Minimum direct gaps across crystals of space group Amm2

Calculated minimum direct gaps for 11 crystals of space group Amm2 follow. Method: HSE06, program: VASP. Before this step, each structure was relaxed with PBE. Mean atomic mass is not a calculated result. It follows from the formula.

| crystal | minimum direct gap (eV) | mean atomic mass (u) |
|---|---|---|
| KHf2BiO6 | 5.15 | 70.1 |
| CsLaZr2O6 | 5.00 | 55.0 |
| Li2TaNbO6 | 4.91 | 38.4 |
| La3AlO6 | 4.61 | 54.0 |
| KYTi2O6 | 4.33 | 32.0 |
| TiZnBi2O6 | 4.27 | 62.7 |
| PbZrO3 | 4.01 | 69.3 |
| TiSnPb2O6 | 3.20 | 67.7 |
| Zr3TiS8 | 1.34 | 48.2 |
| Ga4Tl4TeSe6S | 1.17 | 108.1 |
| B4Sb3P | 1.16 | 54.9 |

Minimum direct gap ranges from 1.16 eV for B4Sb3P to 5.15 eV for KHf2BiO6. The table gives no clear connection between mean atomic mass and minimum direct gap. Compare CsLaZr2O6 and B4Sb3P: mean atomic mass nearly equal at 55.0 u and 54.9 u, minimum direct gap well apart at 5.00 eV and 1.16 eV.